A comparison of maximum shift of a host atom, maximum gap near the Fermi level and outward shift of the neighbours across point defects in crystals that contain oxygen

This section turns to 11 point defects in crystals that contain oxygen, whose maximum shift of a host atom, maximum gap near the Fermi level and outward shift of the neighbours were computed with PBEsol as implemented in VASP and are listed in the table that follows.

| crystal | crystal structure | defect | max. shift of a host atom (Å) | max. gap near the Fermi level (eV) | mean outward shift of neighbours (Å) |
|---|---|---|---|---|---|
| Al2CoO4 | spinel | Co-on-Al antisite, cell of 28 atoms | 0.02 | 0.6 | 0.016 |
| ScAl2InO6 | P-3m1 | O vacancy (site 1 of 3), cell of 29 atoms | 0.09 | 2.1 | -0.086 |
| ZrO2 | P4_2/nmc | O vacancy, cell of 23 atoms | 0.09 | 2.8 | -0.054 |
| InBO3 | R-3c | In vacancy, cell of 39 atoms | 0.14 | 2.9 | 0.121 |
| Si2GeSnO8 | C2 | Ge-on-Si antisite, cell of 24 atoms | 0.15 | 3.2 | 0.118 |
| WO3 | P4/mmm | O vacancy (site 2 of 2), −0.5% biaxial strain in the (001) plane, cell of 31 atoms | 0.17 | 0.6 | 0.156 |
| Sc2ZnSiO6 | P2_1/c | Zn vacancy, cell of 39 atoms | 0.24 | 4.4 | 0.054 |
| Mg3ZnO4 | Pm | O vacancy (site 2 of 4), cell of 31 atoms | 0.29 | 2.2 | -0.051 |
| Pb2TeO5 | C2/c | Te-on-Pb antisite, cell of 32 atoms | 0.50 | 0.9 | 0.020 |
| Na2Zn2O3 | P2_1/c | O vacancy (6-fold site), cell of 27 atoms | 0.52 | 1.6 | -0.515 |
| In2SiGeO7 | Cm | O vacancy (site 3 of 5), cell of 32 atoms | 0.55 | 2.4 | -0.369 |

Taken as a group, the 3 crystals that contain silicon show a mean maximum gap near the Fermi level of 3.3 eV, compared with 1.7 eV for the others. For the crystals considered here, knowing the outward shift of the neighbours says little about the maximum gap near the Fermi level, as no consistent relation between them can be seen.